Crystals of two elements, with calculated density of states near the Fermi level, volume per atom and Fermi velocity

Using GPAW 26.7.0 and SCAN, the density of states near the Fermi level, volume per atom and Fermi velocity were calculated for 13 crystals of two elements. The results are tabulated below.

```
crystal               DOS within 0.2 eV of the Fermi level (states/eV per atom)  volume per atom (Å³)  mean Fermi velocity (×10⁵ m/s)
MgAg (CsCl type)                                                          0.263                17.669                          13.350
In2Au (antifluorite)                                                      0.293                22.725                          12.587
LiAu (CsCl type)                                                          0.220                14.559                          11.809
LiAg2 (P-3m1)                                                             0.268                16.295                          11.609
SiC (WC type)                                                             0.264                 8.969                          11.481
MgSn (rock salt)                                                          0.575                25.787                          10.307
InTe (rock salt)                                                          0.448                29.611                          10.255
GaAs (rock salt)                                                          0.527                18.836                           9.758
ScPt (CsCl type)                                                          0.468                17.351                           9.253
LuAu (CsCl type)                                                          0.429                20.828                           8.254
PdSb (NiAs type)                                                          0.432                20.305                           8.023
NiSi2 (fluorite)                                                          0.275                12.986                           6.647
TaGe (zinc blende)                                                        0.686                24.123                           4.391
```

- The largest volume per atom in the table belongs to InTe (29.611 Å³), and the smallest to SiC (8.969 Å³).
- A higher density of states near the Fermi level usually goes with a larger volume per atom in this table.
- The trend does not hold for ScPt and In2Au. Although the density of states near the Fermi level of ScPt is higher (0.468 states/eV per atom compared with 0.293 states/eV per atom), its volume per atom of 17.351 Å³ is smaller than the 22.725 Å³ of In2Au.